## Fermi velocity and density for a set of crystals that contain tantalum

Values: Fermi velocity and density of 9 crystals that contain tantalum, obtained from HSE06 calculations run in the unnamed plane-wave code.

<table>
<tr><th>crystal</th><th>structure</th><th>mean Fermi velocity (×10⁵ m/s)</th><th>density (g/cm³)</th></tr>
<tr><td>TaAs</td><td>rock salt</td><td>7.26</td><td>11.976</td></tr>
<tr><td>TaPd</td><td>P4/nmm</td><td>6.08</td><td>14.591</td></tr>
<tr><td>TaSiC2</td><td>P-4m2</td><td>4.96</td><td>7.877</td></tr>
<tr><td>TaMo</td><td>CsCl type</td><td>8.18</td><td>13.929</td></tr>
<tr><td>TaPt</td><td>P4/nmm</td><td>6.87</td><td>18.774</td></tr>
<tr><td>TaMoN2</td><td>P-6m2</td><td>5.35</td><td>12.302</td></tr>
<tr><td>TaNi</td><td>P4/nmm</td><td>5.30</td><td>13.982</td></tr>
<tr><td>TaP</td><td>rock salt</td><td>7.73</td><td>11.087</td></tr>
<tr><td>TaRh</td><td>P4/nmm</td><td>4.63</td><td>14.769</td></tr>
</table>

TaMo has the highest Fermi velocity in the table, 8.18 ×10⁵ m/s, and TaRh the lowest, 4.63 ×10⁵ m/s. In this table, Fermi velocity and density show no clear relation. Going down the group, the Fermi velocity rises throughout: TaNi 5.30 ×10⁵ m/s, TaPd 6.08 ×10⁵ m/s, TaPt 6.87 ×10⁵ m/s.